### Computed bulk modulus, Fermi velocity and formation energy of crystals of two elements

Here are bulk modulus, Fermi velocity and formation energy for 7 crystals of two elements. The calculations used optB88-vdW and were carried out in CP2K 2026.2.

```
crystal             bulk modulus (GPa)  mean Fermi velocity (×10⁵ m/s)  formation energy (eV/atom)
Rb3Sr (Cu3Au type)                   4                           4.604                       0.106
NbZn3 (Cu3Au type)                 121                           5.287                      -0.155
PdTe (rock salt)                    89                           9.114                      -0.190
PdGe (NiAs type)                   111                           8.007                      -0.304
LiAu2 (CdI2 type)                   95                          11.950                      -0.355
TaC (rock salt)                    325                           9.441                      -0.792
ZrN (rock salt)                    254                          10.080                      -2.024
```

The Fermi velocity ranges from 4.604 ×10⁵ m/s for Rb3Sr to 11.950 ×10⁵ m/s for LiAu2. Crystals with a higher formation energy mostly have a lower Fermi velocity. PdTe and PdGe are one exception to this. The formation energy of PdTe is higher (-0.190 eV/atom against -0.304 eV/atom). Its Fermi velocity is higher (9.114 ×10⁵ m/s against 8.007 ×10⁵ m/s).